The table holds calculated distance to the site's neighbours and change in volume per atom. It covers 7 point defects in crystals that contain tantalum. The method is r2SCAN+rVV10, and the program is the unnamed code.

| crystal | crystal structure | defect | mean distance to neighbours (Å) | change in volume (%) |
|---|---|---|---|---|
| HfTa4C5 | R-3m | 5% N | 2.30 | -0.13 |
| TaS2 | P6_3/mmc | Te-doped, cell of 24 atoms | 2.80 | 3.00 |
| TaAs | I4_1md | Si-doped, cell of 36 atoms | 2.59 | -0.25 |
| TaSn2Se4S2 | P3m1 | Cl-doped, cell of 36 atoms | 2.80 | 1.20 |
| TaNO | P2_1/c | 12.5% P | 2.35 | 5.45 |
| TaMoSe4 | P-6m2 | I-doped, cell of 24 atoms | 2.76 | 0.40 |
| TaWO4 | Cmmm | 12.5% Br | 2.66 | 19.56 |

The change in volume per atom ranges from -0.25 % for Si-doped TaAs to 19.56 % for TaWO4 with 12.5% Br. The changes in volume per atom and the distances to the site's neighbours in this table are not clearly related.